The table lists 13 crystals of space group Pm that contain germanium with their mean nearest-neighbour distance, formation energy and density. All values were calculated with PBE in the unnamed code. Volumes from PBE are usually slightly larger than measured ones. As a result, densities come out slightly too low.

```
crystal        mean nearest-neighbour distance (Å)  formation energy (eV/atom)  density (g/cm³)
Zr4Pd3PtSiGe3                                 2.62                      −0.965              9.1
PtIr3Si3Ge                                    2.43                      −0.620             12.8
Pd2Pt2Si3Ge                                   2.45                      −0.576             10.1
Ni6Pt2Si7Ge                                   2.33                      −0.511              7.9
Pd3PtSi2Ge2                                   2.47                      −0.508              9.3
Ti3NbSi2Ge2                                   2.59                      −0.443              5.8
ZrTiTa2Si3Ge                                  2.62                      −0.357              8.2
Ge3PbTe2SeS                                   2.72                      −0.219              6.0
Si2GeSn3N8                                    1.85                      −0.084              5.0
PtGe3Te2SeS                                   2.66                      −0.060              7.0
FeGe3Te2SeS                                   2.62                      −0.031              5.3
SiGe3Sn2N8                                    1.85                       0.026              5.2
SiGeSn4N8                                     1.91                       0.124              5.4
```

As a tendency, the formation energy is lower in crystals whose density is higher. SiGeSn4N8 and Si2GeSn3N8 break the tendency. With 5.4 g/cm³, SiGeSn4N8 has a higher density than Si2GeSn3N8, which has 5.0 g/cm³. Yet the formation energy of SiGeSn4N8, 0.124 eV/atom, is higher than that of Si2GeSn3N8, −0.084 eV/atom. Likewise, Pd2Pt2Si3Ge and Zr4Pd3PtSiGe3 run against the tendency. For Pd2Pt2Si3Ge, the density is 10.1 g/cm³ and the formation energy is −0.576 eV/atom. For Zr4Pd3PtSiGe3, the values are 9.1 g/cm³ and −0.965 eV/atom. So Pd2Pt2Si3Ge has the higher density but the higher formation energy.